The volume per atom and lattice parameter b of crystals of space group C222 that contain silicon

This table gives calculated values of the volume per atom and lattice parameter b for 10 crystals of space group C222 that contain silicon, with every calculation done in CP2K 2026.2 at the PBE level.

| crystal | volume per atom (Å³) | b (Å) |
|---|---|---|
| TiSi2O6 | 15.97 | 9.4892 |
| ZrTi2NbSi6Ge2 | 15.51 | 8.7746 |
| Ti2SiGe3 | 15.76 | 8.7729 |
| Zr2WMoSi8 | 15.13 | 8.6818 |
| Hf2WMoSi8 | 14.95 | 8.6373 |
| Ti2WMoSi8 | 13.91 | 8.5600 |
| Ti2Si3Ge | 14.78 | 8.4004 |
| TiNb2Si6 | 14.57 | 8.3053 |
| Ta2CrSi6 | 13.80 | 8.2268 |
| Ti2NiSi3 | 13.97 | 8.1507 |

In most cases, the crystals with a larger volume per atom are also the ones whose lattice parameter b is larger, so the two properties tend to rise together. One exception can be seen when comparing TiNb2Si6 with Ti2WMoSi8. Although TiNb2Si6 has the larger volume per atom (14.57 Å³ against 13.91 Å³), its lattice parameter b of 8.3053 Å is smaller than that of Ti2WMoSi8, which is 8.5600 Å. Moving down the group in Ti2WMoSi8 8.5600 Å, Zr2WMoSi8 8.6818 Å, Hf2WMoSi8 8.6373 Å, where only one element is varied, the lattice parameter b does not follow a consistent direction. Of all the crystals in the table, TiSi2O6 has the largest lattice parameter b at 9.4892 Å, while Ti2NiSi3 has the smallest lattice parameter b at 8.1507 Å.